**Crystals of space group P3m1 that contain carbon: densities of states near the Fermi level**

Listed: 7 crystals of space group P3m1 that contain carbon, with their densities of states near the Fermi level from MS2 calculations in GPAW. The geometries used here come from a relaxation with rev-vdW-DF2. The column of mean atomic mass is derived from the formula alone.

| crystal | DOS within 0.2 eV of the Fermi level (states/eV per atom) | mean atomic mass (u) |
|---|---|---|
| Si3Ge2Sn2C3 | 0.16 | 50 |
| SnGeSiC | 0.17 | 58 |
| Si2GeC3 | 0.23 | 27 |
| GePbTeC | 0.24 | 105 |
| B2TeC | 0.24 | 40 |
| GeSnPbC | 0.30 | 103 |
| Si2GeSnC2 | 0.30 | 45 |

Though GePbTeC and GeSnPbC differ little in mean atomic mass (105 u against 103 u), their densities of states near the Fermi level differ clearly (0.24 states/eV per atom against 0.30 states/eV per atom). The density of states near the Fermi level does not follow the mean atomic mass in any clear way.